Crystals with the cubic perovskite structure: effective electron mass and effective hole mass

Below are calculated values of effective electron mass and effective hole mass for 12 crystals with the cubic perovskite structure. The calculations used GLLB-SC in GPAW 26.7.0. The geometries used here come from an earlier relaxation with r2SCAN. Mean atomic masses are taken from the formulas.

```json
[
  {"crystal": "CsPbF3", "electron mass (mₑ)": 0.504, "mean atomic mass (u)": 79.42, "hole mass (mₑ)": 0.434},
  {"crystal": "PbZrO3", "electron mass (mₑ)": 0.341, "mean atomic mass (u)": 69.28, "hole mass (mₑ)": 0.607},
  {"crystal": "HfPbO3", "electron mass (mₑ)": 0.336, "mean atomic mass (u)": 86.74, "hole mass (mₑ)": 0.600},
  {"crystal": "CsPbCl3", "electron mass (mₑ)": 0.315, "mean atomic mass (u)": 89.29, "hole mass (mₑ)": 0.240},
  {"crystal": "RbPbCl3", "electron mass (mₑ)": 0.307, "mean atomic mass (u)": 79.80, "hole mass (mₑ)": 0.232},
  {"crystal": "SnPbO3", "electron mass (mₑ)": 0.302, "mean atomic mass (u)": 74.78, "hole mass (mₑ)": 1.040},
  {"crystal": "CsPbBr3", "electron mass (mₑ)": 0.252, "mean atomic mass (u)": 115.96, "hole mass (mₑ)": 0.201},
  {"crystal": "RbPbBr3", "electron mass (mₑ)": 0.248, "mean atomic mass (u)": 106.48, "hole mass (mₑ)": 0.193},
  {"crystal": "KPbBr3", "electron mass (mₑ)": 0.245, "mean atomic mass (u)": 97.20, "hole mass (mₑ)": 0.191},
  {"crystal": "CsPbI3", "electron mass (mₑ)": 0.196, "mean atomic mass (u)": 144.16, "hole mass (mₑ)": 0.170},
  {"crystal": "CsSnBr3", "electron mass (mₑ)": 0.160, "mean atomic mass (u)": 98.27, "hole mass (mₑ)": 0.085},
  {"crystal": "CsGeBr3", "electron mass (mₑ)": 0.154, "mean atomic mass (u)": 89.05, "hole mass (mₑ)": 0.086}
]
```

Of all entries, SnPbO3 shows the largest effective hole mass (1.040 mₑ). The smallest effective hole mass belongs to CsSnBr3 (0.085 mₑ). In this table, the effective electron mass tends to be larger where the effective hole mass is larger. SnPbO3 and CsPbF3 do not fit the tendency. The effective hole mass is 1.040 mₑ for SnPbO3 and 0.434 mₑ for CsPbF3. The effective electron mass is 0.302 mₑ for SnPbO3 and 0.504 mₑ for CsPbF3, so the effective electron mass of SnPbO3 is smaller.